**Bulk modulus, shear modulus, Debye temperature and longitudinal speed of sound of crystals that contain iodine**

The table below lists the bulk modulus, shear modulus, Debye temperature and longitudinal speed of sound of 11 crystals that contain iodine, all calculated with PET-MAD-S 1.6 in UPET.

| crystal | structure | bulk modulus (GPa) | shear modulus (GPa) | elastic Debye temperature (K) | longitudinal speed of sound (km/s) |
|---|---|---|---|---|---|
| CaIF | P4/nmm | 34.5 | 19.65 | 246 | 3.8 |
| Cu4I3Cl | Cm | 47.2 | 14.16 | 183 | 3.5 |
| NaAgICl | P4/mmm | 30.5 | 12.39 | 184 | 3.2 |
| NaSr2AsI2 | P-6m2 | 25.6 | 9.46 | 154 | 3.1 |
| CsPbIF2 | Pmmm | 26.2 | 5.39 | 107 | 2.5 |
| RbPbI3 | cubic perovskite | 16.6 | 6.55 | 110 | 2.4 |
| InI | CsCl type | 18.9 | 8.05 | 122 | 2.4 |
| Cs3RbI4 | Im-3m | 12.2 | 8.02 | 124 | 2.3 |
| Cs4Au4I7Br5 | Cmm2 | 16.5 | 6.59 | 107 | 2.1 |
| SrTl2PbI6 | C2/m | 15.8 | 6.56 | 102 | 2.1 |
| CsPbI3 | Pnma | 13.1 | 6.67 | 105 | 2.1 |

On the whole, the longitudinal speed of sound goes up with the bulk modulus: where the bulk modulus is higher, the longitudinal speed of sound tends to be higher too. Cs4Au4I7Br5 and Cs3RbI4 go against this. Although Cs4Au4I7Br5 has the higher bulk modulus of the two, 16.5 GPa against 12.2 GPa, its longitudinal speed of sound is lower, 2.1 km/s against 2.3 km/s. The mean longitudinal speed of sound is 2.2 km/s for the 4 crystals that contain caesium and 2.9 km/s for those that do not.